## Calculated defect formation energy, gap between filled and empty levels, maximum shift of a host atom and outward shift of the neighbours of point defects in crystals that contain oxygen

Listed below are 7 point defects in crystals that contain oxygen together with their defect formation energy, gap between filled and empty levels, maximum shift of a host atom and outward shift of the neighbours. Each value is the result of a PBEsol calculation performed in VASP.

| crystal | crystal structure | defect | defect formation energy (eV) | gap between filled and empty levels (eV) | max. shift of a host atom (Å) | mean outward shift of neighbours (Å) |
|---|---|---|---|---|---|---|
| AlAgO2 | P6_3/mmc | Al-on-Ag antisite, cell of 32 atoms | −1.0 | 0.00 | 0.1 | −0.095 |
| MgZnO2 | Pmn2_1 | Zn vacancy, +2% biaxial strain in the (001) plane, cell of 31 atoms | 6.0 | 0.00 | 0.3 | 0.234 |
| CeO2 | fluorite | Ce vacancy, cell of 23 atoms | 17.1 | 0.00 | 0.1 | 0.104 |
| Bi2SO2 | I4/mmm | S vacancy, cell of 24 atoms | 2.7 | 0.00 | 0.1 | 0.015 |
| Zn2Al3GaO8 | Cm | Zn vacancy (site 1 of 2), cell of 27 atoms | 5.8 | 0.00 | 0.1 | 0.095 |
| MgZnRh4O8 | F-43m | Mg-on-Rh antisite, cell of 28 atoms | −4.7 | 0.00 | 0.1 | 0.041 |
| Mg4ZnO5 | R-3m | Mg-on-Zn antisite, cell of 40 atoms | −2.9 | 3.57 | 0.0 | −0.023 |

In general, the outward shift of the neighbours is larger where the defect formation energy is higher, with some exceptions. Not every pair follows the trend, however. The Al-on-Ag antisite in AlAgO2 has a higher defect formation energy than the Mg-on-Rh antisite in MgZnRh4O8, with −1.0 eV compared with −4.7 eV, but its outward shift of the neighbours of −0.095 Å is smaller than the 0.041 Å of the Mg-on-Rh antisite in MgZnRh4O8. Only neutral defects are considered, and the energies refer to exchange of atoms with the pure elements.